Calculated substitution energy, change in volume per atom and distance to the site's neighbours for indium-doped crystals that contain germanium

The table holds the substitution energy, change in volume per atom and distance to the site's neighbours of 10 indium-doped crystals that contain germanium. All values are my own calculations with PBE, run in VASP.

```
crystal     crystal structure                                                                 defect  substitution energy (eV)  change in volume (%)  mean distance to neighbours (Å)
Si4Ge5Sn2C                 Cm                                             In-doped, cell of 24 atoms                       0.1                 -0.37                             2.26
SiGe3Sn2                 P3m1                                             In-doped, cell of 24 atoms                       0.3                 -0.22                             2.67
Si2Ge3Sn                 P3m1                                             In-doped, cell of 24 atoms                       0.3                  2.06                             2.61
SiGe5                      Cm  In-doped, +1.5% biaxial strain in the (11-20) plane, cell of 24 atoms                       0.6                  1.23                             2.62
CaBe2Ge2               P4/nmm                                             In-doped, cell of 30 atoms                       0.7                  1.52                             2.53
Si7Ge                      Cm                                             In-doped, cell of 32 atoms                       1.2                  1.40                             2.54
GeSnO4                   Cmmm                                             In-doped, cell of 24 atoms                       1.8                  4.89                             2.15
ScAuGe                 P6_3mc                                             In-doped, cell of 36 atoms                       2.1                  0.85                             2.87
Zn3Si2GeN6               P31m                                             In-doped, cell of 36 atoms                       2.4                  2.61                             2.16
Si3GeO8                  Cmmm                                             In-doped, cell of 24 atoms                       6.2                  8.20                             2.08
```

The distance to the site's neighbours ranges from 2.08 Å for In-doped Si3GeO8 to 2.87 Å for In-doped ScAuGe. As a rule, a larger distance to the site's neighbours goes with a smaller change in volume per atom in this table. In-doped Si2Ge3Sn does not fit this: its distance to the site's neighbours is larger than that of In-doped Si4Ge5Sn2C (2.61 Å against 2.26 Å), yet its change in volume per atom is larger (2.06 % against -0.37 %). These are neutral defects. Any atoms added or removed are exchanged with the pure elements.